### Calculated distance to the site's neighbours and change in volume per atom for silver-doped crystals

For 8 silver-doped crystals, distance to the site's neighbours and change in volume per atom were calculated with PBEsol using VASP 6.6.1. The results are listed below.

```
crystal     crystal structure                                                               defect  mean distance to neighbours (Å)  change in volume (%)
In                        bcc                                           Ag-doped, cell of 32 atoms                             3.03                -1.238
Cu2HgSnS4               I-42m                                           Ag-doped, cell of 32 atoms                             2.48                -0.882
Cd5HgTeSe5               P3m1                                           Ag-doped, cell of 36 atoms                             2.60                -0.802
GaInPt           half-Heusler                                           Ag-doped, cell of 24 atoms                             2.69                -0.612
PaIr3                  P4/mmm  Ag-doped, +2.4% biaxial strain in the (001) plane, cell of 32 atoms                             2.91                -0.009
RbCuO                  I4/mmm                                           Ag-doped, cell of 36 atoms                             2.05                 0.896
MgZnGeSnO6                 R3                                           Ag-doped, cell of 40 atoms                             2.25                 2.104
TiSiO4                   P321                                           Ag-doped, cell of 36 atoms                             2.02                 2.721
```

Of all entries, Ag-doped TiSiO4 shows the largest change in volume per atom and Ag-doped In the smallest: 2.721 % against -1.238 %. Crystals with a larger distance to the site's neighbours mostly have a smaller change in volume per atom.

The tendency does not hold for Ag-doped PaIr3 and Ag-doped Cu2HgSnS4. With distance to the site's neighbours values of 2.91 Å and 2.48 Å, the change in volume per atom of Ag-doped PaIr3 is larger: -0.009 % against -0.882 %. Ag-doped RbCuO (distance to the site's neighbours 2.05 Å, change in volume per atom 0.896 %) and Ag-doped TiSiO4 (distance to the site's neighbours 2.02 Å, change in volume per atom 2.721 %) match closely in distance to the site's neighbours but not in change in volume per atom.